The following table gives calculated values for the maximum shift of a host atom and outward shift of the neighbours of 19 point defects in crystals that contain antimony. The calculations were carried out in the unnamed plane-wave code with PBEsol.

```
crystal,crystal structure,defect,max. shift of a host atom (Å),mean outward shift of neighbours (Å)
In6SbAs4P,Cm,"Sb-on-In antisite (site 4 of 4), cell of 36 atoms",0.170,0.11
SrZnSbF,P4/nmm,"Sb vacancy, cell of 31 atoms",0.302,-0.30
GeSnSb4Te8,P-1,"Sb-on-Te antisite (site 1 of 4), cell of 28 atoms",0.104,-0.06
ZrHf2Ni4Sb4,I-42m,"Ni vacancy, cell of 32 atoms",0.150,-0.04
Zn2Ni2SbAs,P4mm,"Zn vacancy, cell of 23 atoms",0.222,-0.07
Ga3SbAs2,P3m1,"As vacancy (site 1 of 4), cell of 47 atoms",0.734,-0.36
Al6Sb3As2P,Pm,"Al vacancy (site 5 of 6), cell of 47 atoms",0.593,-0.37
GaInSbP,R3m,"Ga-on-In antisite (next to 1 P and 3 Sb), cell of 32 atoms",0.173,-0.13
Cu3SbSe4,Pmn2_1,"Cu vacancy (site 2 of 2), cell of 31 atoms",0.184,-0.11
Cu3SbTe4,I-42m,"Cu vacancy (site 1 of 2), cell of 39 atoms",0.128,-0.13
NiSb2O4,P4_2/mbc,"O vacancy (next to 2 Ni and 1 Sb), cell of 27 atoms",0.407,-0.18
Al4Ga2Sb5As,P3m1,"Ga-on-Al antisite (site 3 of 4), cell of 36 atoms",0.013,0.00
Na3SbSe4,I-43m,"Sb-on-Na antisite, cell of 32 atoms",0.737,0.03
ScNiSb,half-Heusler,"Sc-on-Ni antisite, cell of 24 atoms",0.258,0.16
AlIn5Sb6,Pmm2,"In vacancy (site 3 of 3), cell of 23 atoms",0.538,-0.46
Zr3Ni3Sb4,I-43d,"Ni vacancy, cell of 39 atoms",0.086,-0.06
Bi2Sb2Te5Se,–,"Bi vacancy (next to 1 Se and 5 Te), sheet, cell of 19 atoms",1.881,0.00
Sb4Te3S3,–,"S-on-Sb antisite (next to 2 S and 4 Te), sheet, cell of 20 atoms",1.113,0.22
SrZn2Sb2,P-3m1,"Sb vacancy, cell of 29 atoms",1.075,-0.38
```

For the crystals listed, outward shift of the neighbours and maximum shift of a host atom appear to be unrelated. Of the crystals in the table, the S-on-Sb antisite in Sb4Te3S3 has the largest outward shift of the neighbours, 0.22 Å, and the In vacancy in AlIn5Sb6 has the smallest, -0.46 Å.